Volume per atom, minimum optical phonon frequency and transverse speed of sound across crystals of space group I-4

What follows is a table of 15 crystals of space group I-4. The volume per atom, minimum optical phonon frequency and transverse speed of sound in it were calculated at the PET-OMat-S+D3(BJ) level with UPET.

\begin{tabular}{lrrr}
\hline
crystal & volume per atom (Å³) & min. optical phonon at Γ (cm⁻¹) & transverse speed of sound (km/s) \\
\hline
Si5CN8 & 8.907 & 285.9 & 7.086 \\
YAlGa2N4 & 12.631 & 177.5 & 3.417 \\
Al4SeC2S & 15.687 & 159.5 & 4.550 \\
Al5AsP4 & 20.723 & 133.7 & 4.115 \\
LiGeBS4 & 18.504 & 116.2 & 2.869 \\
Ga4SeC2S & 16.374 & 103.4 & 3.502 \\
Ga5AsP4 & 20.677 & 101.5 & 3.307 \\
AlGa4As5 & 22.919 & 84.0 & 2.838 \\
YPS4 & 22.283 & 82.9 & 2.324 \\
ZnAlGaSe4 & 23.662 & 78.2 & 2.388 \\
MgCdGe2P4 & 21.962 & 74.9 & 2.985 \\
LiGeBSe4 & 21.932 & 71.4 & 1.930 \\
In5AsP4 & 26.140 & 66.7 & 2.457 \\
ZnAgPS4 & 21.459 & 53.5 & 1.952 \\
MgCdSn2As4 & 27.877 & 39.5 & 2.031 \\
\hline
\end{tabular}

Looking down the columns, crystals with a higher minimum optical phonon frequency usually also show a higher transverse speed of sound. For YAlGa2N4 and Al5AsP4, the minimum optical phonon frequency is 177.5 cm⁻¹ and 133.7 cm⁻¹, and the transverse speed of sound is 3.417 km/s and 4.115 km/s. Here the crystal with the higher minimum optical phonon frequency has the lower transverse speed of sound, against the tendency. The transverse speed of sound drops step by step along Al5AsP4 4.115 km/s, Ga5AsP4 3.307 km/s, In5AsP4 2.457 km/s, where only one element changes down a single group. Not every crystal in this list can necessarily be made. Calculations of this kind cannot show that, and some of the entries exist only on paper.